## Maximum shift of a host atom, outward shift of the neighbours and defect formation energy of point defects in crystals that contain phosphorus

Calculations with r2SCAN, run in VASP 6.6.1, gave the maximum shift of a host atom, outward shift of the neighbours and defect formation energy of 10 point defects in crystals that contain phosphorus, which are listed in the table.

```
crystal,crystal structure,defect,max. shift of a host atom (Å),mean outward shift of neighbours (Å),defect formation energy (eV)
Ga2InAsP2,Cm,"As vacancy, cell of 35 atoms",0.67,-0.158,3.6
Al3Ga2Sb4P,R3m,"Sb vacancy (next to 1 Al and 3 Ga), cell of 29 atoms",0.85,-0.493,3.4
KLi2PS4,I-42m,"Li-on-P antisite, cell of 32 atoms",0.92,-0.084,2.9
AlInSbP,Pmm2,"In-on-Sb antisite, cell of 32 atoms",0.41,-0.027,1.6
In3AsP2,Pmm2,"In-on-As antisite, cell of 24 atoms",0.14,0.116,2.5
TaNbAsP,Cm,"As-on-P antisite (site 1 of 2), cell of 24 atoms",0.05,0.044,0.7
Nb4AsP3,Pmm2,"Nb vacancy (site 1 of 4), cell of 31 atoms",0.06,-0.004,4.8
GaIn5As5P,P3m1,"As vacancy (site 5 of 5), cell of 35 atoms",0.37,-0.318,2.8
GaAlP2,Cm,"Al vacancy (site 3 of 3), cell of 35 atoms",0.07,-0.028,5.4
AlIn4P5,R3m,"P vacancy (site 1 of 5), cell of 29 atoms",0.48,-0.274,2.8
```

Of the crystals in the table, the In-on-As antisite in In3AsP2 had the largest outward shift of the neighbours, at 0.116 Å, and the Sb vacancy in Al3Ga2Sb4P the smallest outward shift of the neighbours, at −0.493 Å. The maximum shift of a host atom and the outward shift of the neighbours mostly ran in opposite directions: crystals with a larger maximum shift of a host atom generally showed a smaller outward shift of the neighbours. Comparing the Li-on-P antisite in KLi2PS4 with the As vacancy in GaIn5As5P went against the tendency: the maximum shift of a host atom of the Li-on-P antisite in KLi2PS4 was larger (0.92 Å against 0.37 Å), yet its outward shift of the neighbours was larger (−0.084 Å against −0.318 Å). A mean outward shift of the neighbours of −0.249 Å was found for the 4 crystals that contain gallium, and one of −0.038 Å for all others.

Each defect was neutral, and its energy was calculated for exchange of atoms with the pure elements.